## Change in volume per atom and distance to the site's neighbours of point defects in crystals that contain zinc

Listed here are 12 point defects in crystals that contain zinc with their change in volume per atom and distance to the site's neighbours, calculated with r2SCAN in the unnamed plane-wave code.

\begin{tabular}{lrrrr}
\hline
crystal & crystal structure & defect & change in volume (\%) & mean distance to neighbours (Å) \\
\hline
La2Zn17 & R-3m & Hf-doped, cell of 38 atoms & -2.81 & 3.232 \\
Zn3Ni3Ge2 & Pmm2 & 25\% Si & -1.39 & 2.570 \\
MgZn3Hg2S6 & Cm & Cu-doped, cell of 24 atoms & -0.89 & 2.289 \\
CaMgZn4As4 & P2/m & Na-doped, cell of 40 atoms & -0.36 & 2.976 \\
TaZnB4 & Pmmm & 6.25\% C & -0.10 & 1.648 \\
Mg2Zn2SiGeS8 & C2/m & Ga-doped, cell of 56 atoms & -0.10 & 2.486 \\
InGaZnO4 & R3m & Mg-doped, cell of 49 atoms & -0.03 & 1.994 \\
ZnGeN2 & Pna2\_1 & V-doped, cell of 32 atoms & 0.34 & 1.882 \\
ZnCuAgSnSe4 & I-4 & Bi-doped, cell of 32 atoms & 1.25 & 2.764 \\
Th2Zn & I4/mcm & 12.5\% Cd & 1.38 & 2.802 \\
Zn4SiSnO8 & F-43m & H-doped, cell of 56 atoms & 1.47 & 1.496 \\
ZnHg3Se2S2 & Pmm2 & I-doped, cell of 32 atoms & 3.34 & 3.078 \\
\hline
\end{tabular}

The distance to the site's neighbours shows no clear trend with the change in volume per atom. The change in volume per atom ranges from −2.81 % for Hf-doped La2Zn17 to 3.34 % for I-doped ZnHg3Se2S2.